For each of 6 crystals that contain sulfur, the table records the band gap and transverse speed of sound as calculated with HSE12s in the unnamed plane-wave code.

```
crystal,structure,band gap (eV),transverse speed of sound (km/s)
YAgS2,P-42_1m,2.286,2.6
Ga2Cu2TeS3,C2,2.076,2.6
YScAg2S4,Cmm2,2.023,2.7
GaCuTeS,Cc,1.869,2.4
ScAgS2,P-42_1m,1.769,2.8
Ga2Cu2Te3S,C2,1.653,2.3
```

At one end of the range stands ScAgS2, with a transverse speed of sound of 2.8 km/s. At the other stands Ga2Cu2Te3S, with 2.3 km/s. The values give no sign of a systematic link between the transverse speed of sound and the band gap. The 3 crystals that contain tellurium have a mean transverse speed of sound of 2.4 km/s, against 2.7 km/s for the others.